Each row is one of 7 single layers that contain iodine. The columns give mean nearest-neighbour distance, band gap and energy above the bulk. Every value was calculated with vdW-DF-cx, using SIESTA.

| crystal | mean nearest-neighbour distance (Å) | band gap (eV) | energy above the bulk (J/m²) |
|---|---|---|---|
| La2TeI2 | 3.201 | 0.00 | 0.28 |
| LaI3 | 3.167 | 2.98 | 0.21 |
| PbIBr | 3.121 | 2.90 | 0.25 |
| PbIF | 2.829 | 2.26 | 0.33 |
| LaIO | 2.749 | 3.43 | 0.30 |
| Hg2PI | 2.612 | 0.00 | 0.36 |
| TaIN | 2.355 | 0.00 | 0.47 |

Sorting by energy above the bulk roughly reverses the order by mean nearest-neighbour distance. The crystals with a higher energy above the bulk mostly show a smaller mean nearest-neighbour distance. Not every pair fits. For La2TeI2, the energy above the bulk is 0.28 J/m², higher than the 0.21 J/m² of LaI3. Its mean nearest-neighbour distance of 3.201 Å is larger than the 3.167 Å of LaI3. No crystal here exceeds TaIN in energy above the bulk, at 0.47 J/m². None falls below LaI3, at 0.21 J/m². The 3 crystals that contain lanthanum have a mean energy above the bulk of 0.26 J/m². The others average 0.35 J/m².